The numbers below are calculated, not measured: Poisson's ratio, transverse speed of sound and mean nearest-neighbour distance for 6 crystals of four elements, obtained with PET-OMat-S in UPET.

```
crystal     structure  Poisson's ratio  transverse speed of sound (km/s)  mean nearest-neighbour distance (Å)
CuAgPdSn         Pmmm           0.3719                             1.758                                2.791
Li6Sb2Se5S         P1           0.1952                             2.151                                2.554
MgCdSeS          P3m1           0.3439                             2.068                                2.526
Cs2NaYF6        Fm-3m           0.2737                             1.982                                2.425
KSbSO2           P4mm           0.2632                             2.835                                2.243
Ta2Nb2CN3      P4/mmm           0.3514                             2.942                                2.222
```

On the whole, transverse speed of sound and mean nearest-neighbour distance move in opposite directions here. Where the transverse speed of sound is higher, the mean nearest-neighbour distance is usually smaller. Li6Sb2Se5S and Cs2NaYF6 go against the trend. The transverse speed of sound is higher for Li6Sb2Se5S (2.151 km/s versus 1.982 km/s), but the mean nearest-neighbour distance of Li6Sb2Se5S (2.554 Å) is larger than that of Cs2NaYF6 (2.425 Å). In this set, CuAgPdSn has the largest mean nearest-neighbour distance, 2.791 Å, and Ta2Nb2CN3 the smallest, 2.222 Å.